# The mean nearest-neighbour distance, formation energy and density of crystals that contain sulfur

This table gives the mean nearest-neighbour distance, formation energy and density of 10 crystals that contain sulfur. The figures were calculated, using MACE-MPA-0+D3(BJ) within MACE. The mean atomic mass is simply read off from the formula of each crystal, not obtained from the calculations.

\begin{tabular}{lrrrrr}
\hline
crystal & structure & mean atomic mass (u) & mean nearest-neighbour distance (Å) & formation energy (eV/atom) & density (g/cm³) \\
\hline
MoSeS & P3m1 & 68.99 & 2.4613 & -0.8373 & 6.1 \\
AlGaIn2Se2S2 & Pm & 68.55 & 2.4759 & -0.6309 & 4.4 \\
Ga4TeSe2S & P3m1 & 74.56 & 2.4579 & -0.5339 & 4.9 \\
Sb8Te5SeS6 & Pm & 94.17 & 2.6690 & -0.2238 & 5.5 \\
MgS2 & R-3m & 29.48 & 2.2385 & -0.9962 & 2.5 \\
ZrHf2TiS8 & C2/m & 62.71 & 2.4926 & -1.5992 & 4.9 \\
Sb4Te4SeS & P2/m & 110.85 & 2.9524 & -0.2147 & 6.2 \\
Sn4Se3S5 & P3m1 & 72.67 & 2.6110 & -0.4904 & 5.1 \\
In2Se2S & P3m1 & 83.93 & 2.6648 & -0.5671 & 5.6 \\
BeS & wurtzite & 20.54 & 2.0981 & -1.1353 & 2.4 \\
\hline
\end{tabular}

There is a tendency, rather than a strict rule, for a higher mean atomic mass to accompany a higher formation energy. The trend does not hold for In2Se2S and Sn4Se3S5. Although the mean atomic mass of In2Se2S is higher (83.93 u against 72.67 u), its formation energy of -0.5671 eV/atom is lower than the -0.4904 eV/atom of Sn4Se3S5.

Whether all of these crystals can be made is not something these calculations reveal, and some exist only on paper.